### Calculated formation energy, maximum atomic spin moment and mean nearest-neighbour distance of crystals that contain platinum

Calculated with PW91 in SIESTA, the formation energy, maximum atomic spin moment and mean nearest-neighbour distance of 6 crystals that contain platinum are collected in the table below.

```
crystal,structure,formation energy (eV/atom),max. spin moment of an atom (μB),mean nearest-neighbour distance (Å)
CoCu9Pt2,P4/mmm,-0.03,1.55,2.57
Ni3Pt,Cmmm,-0.03,0.77,2.58
FeCoNiPt,Pmmm,-0.16,2.93,2.59
MnFePt2,Pmmm,-0.41,3.83,2.69
MnCoPdPt5,Pmm2,-0.18,3.84,2.71
FePt3,Cu3Au type,-0.22,3.31,2.77
```

- Of the entries, 3 contain iron, and their mean formation energy is -0.26 eV/atom, compared with -0.08 eV/atom for the remaining crystals.
- Taken over the whole table, a smaller mean nearest-neighbour distance is mostly found together with a higher formation energy.
- Compare MnCoPdPt5 and MnFePt2. Although the formation energy of MnCoPdPt5 is higher (-0.18 eV/atom against -0.41 eV/atom), its mean nearest-neighbour distance (2.71 Å) is larger than the 2.69 Å of MnFePt2.